This table covers 8 crystals of space group P3m1. For each crystal it gives the Fermi velocity, mean nearest-neighbour distance and formation energy. The values come from calculations with PBE+D3(BJ), run in VASP.

| crystal | mean Fermi velocity (×10⁵ m/s) | mean nearest-neighbour distance (Å) | formation energy (eV/atom) |
|---|---|---|---|
| InAuAsBr | 3.4 | 2.644 | -0.0842 |
| NbSbI | 3.4 | 2.811 | -0.1719 |
| AlSbPN | 5.4 | 2.210 | -0.1737 |
| CdHgAsCl | 3.6 | 2.635 | -0.2541 |
| NbAsBr | 3.6 | 2.616 | -0.4451 |
| TaPF | 3.8 | 2.328 | -0.9730 |
| NbSeS | 4.8 | 2.511 | -1.0004 |
| TaNF | 2.2 | 2.094 | -1.3883 |

The highest formation energy belongs to InAuAsBr. The lowest formation energy belongs to TaNF. Where the formation energy is higher, the mean nearest-neighbour distance is usually larger too. AlSbPN and NbAsBr form an exception. AlSbPN has the higher formation energy of the two, with -0.1737 eV/atom against -0.4451 eV/atom. Its mean nearest-neighbour distance, however, is smaller, with 2.210 Å against 2.616 Å. NbSbI and AlSbPN have nearly the same formation energy, -0.1719 eV/atom and -0.1737 eV/atom. Their mean nearest-neighbour distance differs clearly, with 2.811 Å against 2.210 Å.